## Calculated volume per atom and density of crystals that contain tin

The table lists the volume per atom and density of 9 crystals that contain tin, calculated with vdW-DF-cx in SIESTA 5.4.2. Unlike the calculated columns, the mean atomic mass comes from the formula.

<table>
<tr><th>crystal</th><th>structure</th><th>mean atomic mass (u)</th><th>volume per atom (Å³)</th><th>density (g/cm³)</th></tr>
<tr><td>CaLi4ZnSn2</td><td>R-3m</td><td>46</td><td>19.418</td><td>3.962</td></tr>
<tr><td>Si3Sn</td><td>I-42d</td><td>51</td><td>18.775</td><td>4.488</td></tr>
<tr><td>SnO</td><td>P4/nmm</td><td>67</td><td>17.943</td><td>6.233</td></tr>
<tr><td>GeSn</td><td>zinc blende</td><td>96</td><td>29.613</td><td>5.365</td></tr>
<tr><td>PbSnS2</td><td>C2/m</td><td>98</td><td>25.505</td><td>6.348</td></tr>
<tr><td>Pd4SnTe5Se5</td><td>P3m1</td><td>105</td><td>23.420</td><td>7.455</td></tr>
<tr><td>NiAgSn8</td><td>C222</td><td>112</td><td>24.480</td><td>7.572</td></tr>
<tr><td>AgAuSn2</td><td>P-3m1</td><td>136</td><td>23.183</td><td>9.710</td></tr>
<tr><td>GeSnPb2</td><td>P-4m2</td><td>151</td><td>35.937</td><td>6.997</td></tr>
</table>

The highest density in the table belongs to AgAuSn2 (9.710 g/cm³), the lowest density to CaLi4ZnSn2 (3.962 g/cm³). In most cases, the higher the density, the higher the mean atomic mass.

The trend does not hold for NiAgSn8 and GeSnPb2, among others: NiAgSn8 has the higher density of the two (7.572 g/cm³ against 6.997 g/cm³) but a lower mean atomic mass (112 u against 151 u). Although the atoms of GeSnPb2 are heavier, its density is below that of NiAgSn8. Its volume per atom of 35.937 Å³, compared with 24.480 Å³ for NiAgSn8, accounts for this.